Crystals of space group R3: volume per atom and minimum optical phonon frequency

I calculated the volume per atom and minimum optical phonon frequency of 13 crystals of space group R3 with MACE-MPA-0, using MACE, and put the results in the table below. I didn't compute the mean atomic mass. It is simply worked out from the formula.

\begin{tabular}{lrrr}
\hline
crystal & volume per atom (Å³) & min. optical phonon at Γ (cm⁻¹) & mean atomic mass (u) \\
\hline
TiIn3O6 & 12.636 & 105.27 & 49 \\
Sc2TiInO6 & 11.939 & 141.84 & 35 \\
Ni3PtGe4 & 13.892 & 60.58 & 83 \\
FeCuSn2O6 & 11.966 & 105.21 & 45 \\
Ag2WSnS6 & 21.284 & 29.27 & 71 \\
GaCuSn2O6 & 11.757 & 59.30 & 47 \\
ScIn3O6 & 12.932 & 124.90 & 49 \\
Na7Pt4Sb & 26.557 & 28.22 & 89 \\
ZrSi5Ge2C4 & 14.046 & 102.24 & 35 \\
Mn3MoGe4 & 14.197 & 102.24 & 69 \\
LaTiRu2O6 & 12.084 & 94.52 & 48 \\
Nb2SnO6 & 14.391 & -60.59 & 45 \\
ScGaO3 & 11.435 & 128.75 & 33 \\
\hline
\end{tabular}

The minimum optical phonon frequency ranges from -60.59 cm⁻¹ for Nb2SnO6 up to 141.84 cm⁻¹ for Sc2TiInO6. The minimum optical phonon frequency and the volume per atom run against each other fairly well: a higher minimum optical phonon frequency mostly means a smaller volume per atom, with some exceptions. I'd point to ScIn3O6 and GaCuSn2O6 as one exception. The minimum optical phonon frequency is 124.90 cm⁻¹ for ScIn3O6 and 59.30 cm⁻¹ for GaCuSn2O6, while the volume per atom is 12.932 Å³ for ScIn3O6 and 11.757 Å³ for GaCuSn2O6, so the volume per atom of ScIn3O6 is larger despite its higher minimum optical phonon frequency. The negative values in the phonon table are imaginary frequencies, written with a minus sign by convention. They tell me the structure is unstable in this form.